## Results for crystals that contain sodium: electronic permittivity, volume per atom and transverse speed of sound

This table lists the electronic permittivity, volume per atom and transverse speed of sound of 9 crystals that contain sodium, calculated with PBEsol in VASP.

| crystal | structure | electronic relative permittivity | volume per atom (Å³) | transverse speed of sound (km/s) |
|---|---|---|---|---|
| NaSbF6 | Fm-3m | 1.744 | 18.4 | 1.74 |
| K2NaAlF6 | Fm-3m | 2.016 | 13.4 | 3.18 |
| RbNa3Br4 | Pm-3m | 2.816 | 30.7 | 1.75 |
| K7NaS4 | P-43m | 3.228 | 31.8 | 2.26 |
| Na2AlGaO4 | C2/m | 3.268 | 9.9 | 4.47 |
| NaLi3I4 | Pm-3m | 4.052 | 27.7 | 1.76 |
| NaTaO3 | cubic perovskite | 5.277 | 12.3 | 4.14 |
| NaLi2Rh3O6 | C2/m | 7.154 | 9.8 | 3.09 |
| NaTaN2 | R-3m | 8.992 | 11.8 | 3.53 |

The transverse speed of sound and the volume per atom mostly move in opposite directions, so a higher transverse speed of sound usually means a smaller volume per atom. Not every pair fits. The transverse speed of sound of K7NaS4 is higher than that of NaSbF6 (2.26 km/s against 1.74 km/s), and still the volume per atom of K7NaS4 is larger (31.8 Å³ against 18.4 Å³). The largest volume per atom in the table belongs to K7NaS4, at 31.8 Å³, and the smallest volume per atom belongs to NaLi2Rh3O6, at 9.8 Å³. NaSbF6 and NaLi3I4 have nearly the same transverse speed of sound (1.74 km/s and 1.76 km/s), but clearly different values of volume per atom: 18.4 Å³ and 27.7 Å³. On average, the volume per atom is 10.7 Å³ for the 3 crystals that contain oxygen and 22.3 Å³ for the rest.